Crystals of space group Pm-3m that contain iodine: Poisson's ratio, lattice parameter a and Young's modulus

The table below lists the Poisson's ratio, lattice parameter a and Young's modulus of 14 crystals of space group Pm-3m that contain iodine. I calculate all values with PET-OMAD-S in UPET.

| crystal | Poisson's ratio | a (Å) | Young's modulus (GPa) |
|---|---|---|---|
| Cs3RbI4 | 0.3129 | 7.560 | 11 |
| Cs3NaI4 | 0.3096 | 7.443 | 12 |
| CsK3I4 | 0.3171 | 7.218 | 13 |
| Rb4I3Br | 0.2852 | 7.196 | 13 |
| Rb3LiI4 | 0.2937 | 7.082 | 15 |
| CsNa3I4 | 0.2850 | 6.909 | 16 |
| K3NaI4 | 0.3001 | 6.879 | 16 |
| K3LiI4 | 0.2966 | 6.815 | 17 |
| Rb4ICl3 | 0.2766 | 6.795 | 19 |
| Rb4IF3 | 0.2437 | 6.378 | 24 |
| Na4HI3 | 0.2564 | 6.233 | 25 |
| Na4IBr3 | 0.2607 | 6.072 | 28 |
| Li4I3Br | 0.2238 | 5.796 | 38 |
| Li4HI3 | 0.2394 | 5.714 | 36 |

- The Poisson's ratio is highest for CsK3I4, at 0.3171, and lowest for Li4I3Br, at 0.2238.
- I see a tendency for the Poisson's ratio to be lower in crystals whose Young's modulus is higher.
- Against this tendency, K3NaI4 has a higher Young's modulus than Rb4I3Br (16 GPa against 13 GPa) and yet a higher Poisson's ratio (0.3001 against 0.2852).
- The mean Poisson's ratio is 0.3061 among the crystals that contain caesium (there are 4) and 0.2676 among the others.